Crystals of space group P2/m and their density of states near the Fermi level and volume per atom

The calculations used PBE in VASP and cover 9 crystals of space group P2/m. For each, the table gives the density of states near the Fermi level and volume per atom.

| crystal | DOS within 0.2 eV of the Fermi level (states/eV per atom) | volume per atom (Å³) |
|---|---|---|
| CaLuAl4Ge4 | 0.20 | 21.06 |
| AgAu5 | 0.27 | 17.91 |
| Al5Cd | 0.39 | 17.74 |
| AgMo5 | 0.65 | 16.10 |
| TaVW2 | 0.83 | 15.96 |
| TiMo7 | 0.55 | 15.79 |
| CaAl2C2 | 0.27 | 14.80 |
| Ni3Pt | 1.38 | 12.45 |
| CoNiCu2 | 1.01 | 11.44 |

The density of states near the Fermi level is highest for Ni3Pt and lowest for CaLuAl4Ge4. On the whole, the density of states near the Fermi level and the volume per atom move in opposite directions, with a higher density of states near the Fermi level mostly matching a smaller volume per atom. AgMo5 and CaAl2C2 run against this tendency. AgMo5 has the higher density of states near the Fermi level of the two (0.65 states/eV per atom against 0.27 states/eV per atom), yet its volume per atom is larger (16.10 Å³ against 14.80 Å³).